Comparing mean nearest-neighbour distance and maximum atomic spin moment across sheets that contain chromium

In this example we look at 7 sheets that contain chromium. For each of them the table gives the mean nearest-neighbour distance and maximum atomic spin moment, all calculated with PBEsol using VASP.

| crystal | mean nearest-neighbour distance (Å) | max. spin moment of an atom (μB) |
|---|---|---|
| CrSiTe3 | 2.52 | 3.005 |
| VCrBr3Cl3 | 2.39 | 2.893 |
| Cr3InCl4O4 | 2.11 | 2.852 |
| CrClO | 2.08 | 2.832 |
| CrGaS2Br2 | 2.43 | 2.827 |
| Cr2AsPS8 | 2.16 | 2.731 |
| CrTe2 | 2.66 | 2.613 |

It is worth checking whether the maximum atomic spin moment and the mean nearest-neighbour distance are related, but in this table there is no clear connection between them. If we sort the table by maximum atomic spin moment, CrSiTe3 comes out on top with 3.005 μB, and CrTe2 sits at the bottom with 2.613 μB.